The table lists the formation energy, band gap and effective hole mass of 6 crystals that contain aluminium. All values were calculated with r2SCAN in VASP.

```
crystal	structure	formation energy (eV/atom)	band gap (eV)	hole mass (mₑ)
La2YAlO6	P2_1	-3.730	4.631	1.85
NbAlO4	Pbcn	-3.138	3.183	1.48
Sc3AlGaN5	Cmcm	-1.552	0.765	0.35
Sc2Al3InN6	P-3m1	-1.369	1.618	0.65
Al3GaInP5	R3m	-0.603	1.451	0.36
AlIn5As5P	Pm	-0.416	0.491	0.10
```

Across the table, the effective hole mass is largest for La2YAlO6 and smallest for AlIn5As5P. The two values are 1.85 mₑ and 0.10 mₑ. The crystals follow one and the same sequence whether they are ranked by effective hole mass or by band gap. Not every crystal considered here is known to be producible. Calculations of this type cannot decide that question, and some of the crystals exist only in theory.